Effective electron mass, effective hole mass and band gap for a set of crystals that contain phosphorus

This table gives calculated effective electron mass, effective hole mass and band gap for 10 crystals that contain phosphorus. The method is optB88-vdW, and the calculations were done in CP2K. The structures come from an earlier relaxation with PBEsol. The mean atomic mass is taken from the formula of each crystal. It is not a result of the calculations.

```
crystal           mean atomic mass (u)  electron mass (mₑ)  hole mass (mₑ)  band gap (eV)
Al6P5N (P31m)                       28                0.39           0.447          1.654
Li9P2N (R-3m)                       12                0.37           0.946          1.174
Li3P (P6/mmm)                       13                0.36           0.672          1.097
Li9PN2 (R-3m)                       10                0.36           1.119          1.185
Al3AsP2 (P3m1)                      36                0.33           0.324          1.508
As2PN5 (Cm)                         31                0.33           1.510          1.895
GaBP2 (R3m)                         36                0.33           0.265          0.485
AlP (wurtzite)                      29                0.32           0.459          2.102
AlGa4As3P2 (R3m)                    59                0.08           0.153          0.809
Ga5As4P (R3m)                       68                0.04           0.086          0.528
```

The effective electron mass is largest for Al6P5N, at 0.39 mₑ, and smallest for Ga5As4P, at 0.04 mₑ. Where the effective electron mass is larger, the mean atomic mass is mostly lower. Not every crystal fits. Al6P5N has the larger effective electron mass (0.39 mₑ, against 0.36 mₑ for Li9PN2) but the higher mean atomic mass (28 u, against 10 u).